## Calculated volume per atom and density for crystals of space group I-42m

For 9 crystals of space group I-42m, the volume per atom and density were calculated with PET-OMat-S+D3(BJ), using UPET, and are listed in the table. The mean atomic mass in the table follows from the chemical formula alone.

```
crystal     volume per atom (Å³)  mean atomic mass (u)  density (g/cm³)
GeSn3S8                   24.414                 57.10            3.884
CdCu2SiTe4                27.374                 97.25            5.899
LiGa2AgS4                 20.184                 47.81            3.933
CdCu2GeTe4                28.159                102.82            6.063
Hf3TiO8                   10.851                 59.28            9.071
Cu2HgGeTe4                28.215                113.84            6.700
CdCu2SnTe4                29.639                108.58            6.083
Ge3SnS8                   22.622                 49.42            3.628
Zn2GaAgSe4                23.663                 78.03            5.476
```

The volume per atom is largest for CdCu2SnTe4 and smallest for Hf3TiO8, with values of 29.639 Å³ and 10.851 Å³. Crystals with a higher mean atomic mass tend to have a larger volume per atom as well.

One exception is Hf3TiO8. Its mean atomic mass of 59.28 u is higher than the 49.42 u of Ge3SnS8, but its volume per atom, 10.851 Å³, is smaller than that of Ge3SnS8, 22.622 Å³. Of the crystals listed, 4 contain tellurium. Their mean volume per atom is 28.347 Å³, compared with 20.347 Å³ for the others. Some of these crystals exist only on paper, and calculations of this kind do not show which of them can be made.